Numerical results for crystals of two elements: volume per atom, density and Fermi velocity

The following table holds the volume per atom, density and Fermi velocity of 14 crystals of two elements. The values come from calculations in GPAW with PBEsol.

| crystal | volume per atom (Å³) | density (g/cm³) | mean Fermi velocity (×10⁵ m/s) |
|---|---|---|---|
| HfH2 (fluorite) | 8.6 | 11.654 | 2.848 |
| CoN (zinc blende) | 9.3 | 6.479 | 4.985 |
| NbN (Cm) | 11.6 | 7.651 | 2.586 |
| V3Si (Fm-3m) | 12.7 | 5.920 | 2.053 |
| Pd2Pt (P-3m1) | 14.7 | 15.358 | 3.048 |
| AgRu (P4/mmm) | 14.9 | 11.609 | 3.734 |
| ScP2 (P6/mmm) | 16.1 | 3.664 | 8.126 |
| TaPt (CsCl type) | 16.6 | 18.828 | 4.508 |
| RhGe (zinc blende) | 20.1 | 7.268 | 8.451 |
| CaZn2 (P6/mmm) | 20.8 | 4.547 | 6.220 |
| PtGe (zinc blende) | 21.4 | 10.389 | 9.459 |
| InAu (P3m1) | 22.3 | 11.589 | 8.981 |
| RhTe (zinc blende) | 24.7 | 7.741 | 6.573 |
| MgPb (NiAs type) | 27.3 | 7.041 | 8.311 |

- The Fermi velocity ranges from 2.053 ×10⁵ m/s for V3Si to 9.459 ×10⁵ m/s for PtGe.
- Across the table, the volume per atom mostly increases with the Fermi velocity.
- CoN and Pd2Pt depart from this tendency. The Fermi velocity of CoN is higher (4.985 ×10⁵ m/s against 3.048 ×10⁵ m/s), but its volume per atom is smaller (9.3 Å³ against 14.7 Å³).
- Likewise, RhGe has a higher Fermi velocity than RhTe (8.451 ×10⁵ m/s against 6.573 ×10⁵ m/s) and still shows a smaller volume per atom (20.1 Å³ against 24.7 Å³).